**Distance to the site's neighbours and change in volume per atom for a set of point defects in crystals that contain ruthenium**

This table gives calculated values of distance to the site's neighbours and change in volume per atom for 13 point defects in crystals that contain ruthenium. The calculations were done with CHGNet 0.3.0 in the chgnet package.

```
crystal,crystal structure,defect,mean distance to neighbours (Å),change in volume (%)
SrRuP2O8,C2/m,"Si-doped, cell of 36 atoms",1.638,0.393
RuWO4,Cmmm,"12.5% N, −2% biaxial strain in the (010) plane",1.894,-0.328
RuO2,rutile,12.5% N,1.912,1.285
Mn2PtRuP2,Pmn2_1,25% Co,2.190,-0.972
Al6NiRu,P-6m2,"Mn-doped, cell of 32 atoms",2.597,-0.817
AlRu,CsCl type,25% Sb,2.648,6.019
Al2Ru,Fddd,12.5% Mn,2.658,-0.147
ZnRu2Si,P4/mmm,6.25% Fe,2.667,-0.636
Co5Ir5Ru2,P3m1,25% Pt,2.676,0.628
IrRu,WC type,8.33% Fe,2.684,-0.682
Ba2Sr2RuMoO8,Amm2,"Ca-doped, cell of 42 atoms",2.737,-0.321
LiGa4Ru,P4/mmm,"Ag-doped, cell of 24 atoms",2.766,3.478
TaRuWMo,F-43m,"Pt-doped, cell of 32 atoms",2.791,0.320
```

Sorting the table by distance to the site's neighbours does not put the change in volume per atom into any recognisable order. Although AlRu with 25% Sb and IrRu with 8.33% Fe are almost level in distance to the site's neighbours (2.648 Å against 2.684 Å), the change in volume per atom of AlRu with 25% Sb is 6.019 % and that of IrRu with 8.33% Fe is −0.682 %. Splitting the table in two is useful here: the 4 crystals that contain oxygen average 2.045 Å in distance to the site's neighbours, and the others average 2.631 Å.